The table below lists minimum direct gaps for 12 crystals that contain chlorine, calculated with HSEsol in VASP 6.6.1. Before these calculations, all crystal structures were relaxed with PBE+D3(BJ). Mean atomic mass is fixed by composition and is listed for reference, not as a result.

| crystal | structure | minimum direct gap (eV) | mean atomic mass (u) |
|---|---|---|---|
| ZrTiN2Cl2 | P2/m | 2.598 | 39.67 |
| GaCuCl4 | C2/m | 2.330 | 45.84 |
| TiCdCl6 | C2 | 3.183 | 46.62 |
| ZrNCl | R-3m | 3.205 | 46.89 |
| CaCdCl4 | C2/m | 5.095 | 49.05 |
| CdCl2 | R-3m | 4.870 | 61.10 |
| CdCl2 | P-4m2 | 4.201 | 61.10 |
| NaBiCl4 | C2/m | 3.648 | 62.29 |
| HfCl4 | P2/c | 5.161 | 64.06 |
| GaAuCl4 | C2/m | 2.620 | 68.08 |
| HfTiBr5Cl3 | P1 | 2.857 | 73.22 |
| BiTeCl | P6_3mc | 1.674 | 124.01 |

Sorted by mean atomic mass, the minimum direct gap values are scattered without a clear pattern. Of all entries, HfCl4 has the largest minimum direct gap, at 5.161 eV. BiTeCl has the smallest, at 1.674 eV.